Density and volume per atom for a set of crystals of space group P3m1

This table gives calculated density and volume per atom for 8 crystals of space group P3m1. The method is r2SCAN, and the calculations were done in GPAW 26.7.0. The mean atomic mass is not a calculated result. It follows from the chemical formula.

\begin{tabular}{lrrr}
\hline
crystal & density (g/cm³) & volume per atom (Å³) & mean atomic mass (u) \\
\hline
HgPbTeSe & 6.870 & 37.1 & 154 \\
Zn4Te2SeS & 5.293 & 24.6 & 78 \\
In2AgAu & 10.308 & 21.5 & 134 \\
Zn3HgS4 & 5.200 & 21.0 & 66 \\
Ge2Sn5C3 & 6.252 & 20.6 & 77 \\
Zr5TaC4 & 7.404 & 15.4 & 69 \\
NbCrN2 & 6.068 & 11.8 & 43 \\
ZrMoN2 & 8.043 & 11.1 & 54 \\
\hline
\end{tabular}

The mean atomic mass mostly follows the volume per atom. A larger volume per atom usually comes with a higher mean atomic mass. Zn4Te2SeS and In2AgAu go against this. Although Zn4Te2SeS has the larger volume per atom of the two (24.6 Å³ and 21.5 Å³), its mean atomic mass of 78 u is lower than the 134 u of In2AgAu. The volume per atom ranges from 11.1 Å³ for ZrMoN2 to 37.1 Å³ for HgPbTeSe.